Table of Poisson's ratio and density for crystals that contain germanium

The table lists the Poisson's ratio and density of 10 crystals that contain germanium, calculated with PET-OMat-S+D3(BJ) in UPET.

| crystal | structure | Poisson's ratio | density (g/cm³) |
|---|---|---|---|
| GeSnS4 | P2/m | 0.262 | 4.13 |
| GeSnSe2S2 | Pm | 0.297 | 5.06 |
| Zr3Ge3N8 | Imm2 | 0.316 | 5.87 |
| Ge3Sn3N8 | Imm2 | 0.239 | 6.95 |
| TiGeTe6 | C2/m | 0.265 | 6.53 |
| Si3Ge3N8 | R-3m | 0.190 | 5.41 |
| Ge3SeS5 | P3m1 | 0.301 | 4.17 |
| Si6GeSn5 | P3m1 | 0.208 | 4.41 |
| GeSeS | P3m1 | 0.299 | 4.80 |
| Cs3LiGe4 | Pnma | 0.309 | 4.21 |

No clear trend links the density to the Poisson's ratio here. The Poisson's ratio ranges from 0.190 for Si3Ge3N8 to 0.316 for Zr3Ge3N8.